### Table of density and mean nearest-neighbour distance across crystals that contain oxygen

The following table gives calculated density and mean nearest-neighbour distance for 8 crystals that contain oxygen. The calculations used MACE-MPA-0 and were carried out in MACE. The mean atomic mass is listed for reference only. It is taken from the formula and was not calculated.

| crystal | structure | density (g/cm³) | mean atomic mass (u) | mean nearest-neighbour distance (Å) |
|---|---|---|---|---|
| Ta6O | C2/m | 15.668 | 157.39 | 2.182 |
| BaSrSnPbO6 | F-43m | 7.072 | 64.69 | 2.263 |
| KSrHfBiO6 | F-43m | 6.942 | 61.02 | 2.248 |
| WO3 | ReO3 type | 6.687 | 57.96 | 1.931 |
| TiNiO3 | R-3 | 4.915 | 30.91 | 1.913 |
| MgZn4O5 | P6_3mc | 4.913 | 36.58 | 1.999 |
| FeAsO3 | R3m | 4.279 | 35.75 | 1.868 |
| Al8C4S3O | R3m | 2.585 | 23.50 | 1.993 |

The largest mean nearest-neighbour distance in the table belongs to BaSrSnPbO6, and the smallest mean nearest-neighbour distance belongs to FeAsO3. The table shows a positive tendency between mean nearest-neighbour distance and mean atomic mass. A larger mean nearest-neighbour distance mostly comes with a higher mean atomic mass. When Al8C4S3O and FeAsO3 are compared, the tendency is reversed: Al8C4S3O has the larger mean nearest-neighbour distance, 1.993 Å against 1.868 Å, yet its mean atomic mass is lower, 23.50 u against 35.75 u.